Calculated elastic constant C13 and effective hole mass of crystals of three elements

Calculations with PBE+D3(BJ) in VASP gave the elastic constant C13 and effective hole mass of 10 crystals of three elements, which are collected in this table.

| crystal | structure | C13 (GPa) | hole mass (mₑ) |
|---|---|---|---|
| AlInTe2 | P-6m2 | 11 | 0.2 |
| Sc2Te2Se | R3m | 17 | 0.3 |
| Zr3SeS5 | P3m1 | 9 | 0.3 |
| Mg3Te2Se | P3m1 | 28 | 0.5 |
| Al2SeS | P6_3mc | 10 | 0.5 |
| ZnSnO2 | I4mm | 52 | 0.5 |
| Al4SeS3 | P3m1 | 10 | 0.6 |
| WMoS4 | P-6m2 | 11 | 0.7 |
| WSeS | R3m | 16 | 0.7 |
| BiSbI6 | P312 | 5 | 0.9 |

In this set of crystals, the effective hole mass gave no clear indication of the elastic constant C13.